# Table of mean nearest-neighbour distance, formation energy and band gap for crystals that contain hafnium

The table lists the mean nearest-neighbour distance, formation energy and band gap of 10 crystals that contain hafnium. All values were calculated with r2SCAN in VASP 6.6.1.

```
crystal	structure	mean nearest-neighbour distance (Å)	formation energy (eV/atom)	band gap (eV)
HfTiN2O	I4mm	1.927	-2.35	1.402
Hf2SiGe	C2/m	2.695	-0.47	0.000
HfSi3C4	P3m1	1.931	-0.25	1.115
HfNbW4C6	P3m1	2.190	-0.13	0.000
ZrHfSi2O8	C222	1.826	-3.17	4.124
HfIn4Si2GeO14	Cm	1.793	-2.42	3.112
HfTaNb2C4	Cmmm	2.243	-0.85	0.000
Hf2NbMoN4	P-6m2	2.209	-1.32	0.000
Sr2HfSe4	I4/mmm	2.713	-1.88	0.564
Zr3HfAlN3	P-6m2	2.345	-1.63	0.000
```

Mean band gap of the 3 crystals that contain oxygen: 2.879 eV. Mean band gap of the others: 0.240 eV. Crystals with a larger band gap mostly have a smaller mean nearest-neighbour distance. Sr2HfSe4 is an exception. Its band gap is larger than that of HfNbW4C6 (0.564 eV against 0.000 eV). But its mean nearest-neighbour distance is larger: 2.713 Å against 2.190 Å.